Calculated with r2SCAN in GPAW, the minimum direct gaps of 12 crystals of space group I-4m2 are collected in the table below. Relaxation of the crystal structures had been done beforehand with PBE. Mean atomic masses in the table follow directly from the formulas and are not results of the calculations.

| crystal | mean atomic mass (u) | minimum direct gap (eV) |
|---|---|---|
| ZrTiO4 | 33.85 | 2.89 |
| ZrHfSi2O8 | 37.82 | 5.55 |
| TiSnO4 | 38.43 | 3.06 |
| ZrHfGe2O8 | 45.25 | 4.79 |
| TiSnS4 | 49.14 | 0.71 |
| AlGa2As2P | 57.87 | 1.62 |
| Ga2InAsP2 | 65.19 | 0.98 |
| AlGa2SbAs2 | 73.01 | 0.56 |
| In3AsP2 | 80.22 | 0.49 |
| TiSnSe4 | 80.41 | 0.30 |
| AlIn2SbAs2 | 88.04 | 0.26 |
| Mg2HgTe2Se | 97.23 | 1.22 |

At 5.55 eV, the minimum direct gap of ZrHfSi2O8 is the largest in the set. That of AlIn2SbAs2, 0.26 eV, is the smallest. In general, a larger minimum direct gap goes with a lower mean atomic mass in this table. The tendency does not hold for Mg2HgTe2Se and AlGa2SbAs2. Of the two, Mg2HgTe2Se has the larger minimum direct gap (1.22 eV against 0.56 eV), while its mean atomic mass is higher: 97.23 u against 73.01 u. Of the entries, 3 contain zirconium, and their mean minimum direct gap is 4.41 eV, compared with 1.02 eV for the remaining crystals.